The table lists the mean nearest-neighbour distance, formation energy and density of 9 crystals of space group P4/nmm, calculated with PBEsol in the unnamed plane-wave code. No calculation is involved in the mean atomic mass. It is fixed by the formula.

| crystal | mean nearest-neighbour distance (Å) | formation energy (eV/atom) | mean atomic mass (u) | density (g/cm³) |
|---|---|---|---|---|
| MgMnGe | 2.556 | -0.21 | 51 | 5.340 |
| BaSrZrHfO6 | 2.240 | -3.37 | 59 | 6.890 |
| BaSrZrSnO6 | 2.218 | -2.85 | 53 | 6.303 |
| TiMnCo4Pb2 | 2.611 | 0.10 | 94 | 11.243 |
| TiVSi | 2.456 | -0.44 | 42 | 5.023 |
| Pb2TeSe | 3.064 | -0.43 | 155 | 8.318 |
| YCdPt2P | 2.630 | -0.65 | 124 | 10.905 |
| Ag2AuPdSn2 | 2.738 | -0.20 | 126 | 11.065 |
| YPt2SnP | 2.631 | -0.89 | 126 | 10.901 |

Across the table, mean atomic mass and mean nearest-neighbour distance largely rise together. BaSrZrHfO6 and MgMnGe do not follow this: BaSrZrHfO6 has the higher mean atomic mass (59 u against 51 u), but its mean nearest-neighbour distance is smaller (2.240 Å against 2.556 Å). The mean nearest-neighbour distance ranges from 2.218 Å for BaSrZrSnO6 to 3.064 Å for Pb2TeSe.

Some of the crystals exist only on paper. The calculations do not settle which can be made.